Point defects in crystals that contain tantalum: outward shift of the neighbours and maximum shift of a host atom

Below are outward shift of the neighbours and maximum shift of a host atom of 11 point defects in crystals that contain tantalum, all computed with MACE-MPA-0 in MACE.

```
crystal    crystal structure                                                      defect  mean outward shift of neighbours (Å)  max. shift of a host atom (Å)
Ta5NbC3                   Cm  Nb-on-C antisite (next to 1 Nb and 5 Ta), cell of 36 atoms                                   0.3                          0.531
Ta2O5                   Cmmm                   O vacancy (site 1 of 3), cell of 27 atoms                                   0.1                          0.238
TaC                rock salt                                 C vacancy, cell of 31 atoms                                   0.1                          0.066
Ta3Si4Ge2                 C2          Ge-on-Ta antisite (10-fold site), cell of 27 atoms                                   0.1                          0.135
TaW2Mo2C5               P3m1                   W vacancy (site 1 of 2), cell of 39 atoms                                   0.1                          0.170
Ta2AlCu                 Pmmm                         Ta-on-Cu antisite, cell of 32 atoms                                   0.0                          0.070
Ta2W                  P4/mmm                  Ta vacancy (next to 8 W), cell of 23 atoms                                   0.0                          0.024
LiTaO3                   R3c                         Ta-on-Li antisite, cell of 40 atoms                                   0.0                          0.141
Ba2ZrTaO6             P4/mmm                  O vacancy (next to 2 Zr), cell of 29 atoms                                  -0.1                          0.119
TaNbO5                  Pmm2                                Nb vacancy, cell of 27 atoms                                  -0.1                          1.190
SrTa2O6               P4/mmm                                Ta vacancy, cell of 35 atoms                                  -0.3                          1.535
```

Sorting by maximum shift of a host atom leaves the outward shift of the neighbours without a clear pattern. The 5 entries that contain oxygen average 0.645 Å in maximum shift of a host atom, against 0.166 Å for all other entries. Maximum shift of a host atom ranges from 0.024 Å for the Ta vacancy in Ta2W to 1.535 Å for the Ta vacancy in SrTa2O6.